Table of volume per atom and minimum direct gap: crystals that contain barium

For 7 crystals that contain barium, the table shows volume per atom and minimum direct gap. These are results of TPSS calculations run in VASP 6.6.1.

```
crystal	structure	volume per atom (Å³)	minimum direct gap (eV)
Ba2TaGaO6	P4/mmm	13.41	1.738
Ba3HfTi2O9	Amm2	13.61	2.812
Ba3ZrTi2O9	Amm2	13.77	2.888
Ba2ScTaO6	P4/mmm	14.14	1.260
Ba2ScTaO6	Amm2	14.16	1.437
BaPbPBr	Pmm2	46.25	1.179
BaPbPI	Pmm2	49.09	0.994
```

Broadly, as the volume per atom rises here, the minimum direct gap falls. Not every pair follows the tendency. Ba3ZrTi2O9 has a larger volume per atom than Ba2TaGaO6 (13.77 Å³ and 13.41 Å³), but its minimum direct gap is larger (2.888 eV and 1.738 eV). For Ba2TaGaO6 and Ba3HfTi2O9 the volume per atom is nearly equal, 13.41 Å³ against 13.61 Å³, whilst the minimum direct gap is 1.738 eV against 2.812 eV. Ba3ZrTi2O9 has the largest minimum direct gap in the table, at 2.888 eV, and BaPbPI the smallest, at 0.994 eV.